This page collects 9 crystals of space group Imm2 that contain phosphorus together with their band gaps, which we calculated with PBEsol using ABINIT 10.8.3. The mean atomic mass is included for reference and is fixed by the formula, not by any calculation.

```
crystal    band gap (eV)  mean atomic mass (u)
Al3P2N              0.22                    26
AlGa2P3             1.48                    43
Ga2InP3             1.21                    58
Ga2InAsP2           0.66                    65
In3P2N              0.00                    70
Ga2InAs2P           0.44                    73
Nb2AsP              0.00                    73
TaNbP2              0.00                    84
In5Sb3P2            0.00                   100
```

As a rule of thumb for this table, a higher mean atomic mass goes along with a smaller band gap, though not in every case. One exception to this is Ga2InP3, which has a higher mean atomic mass than Al3P2N (58 u against 26 u), yet its band gap of 1.21 eV is larger than the 0.22 eV of Al3P2N.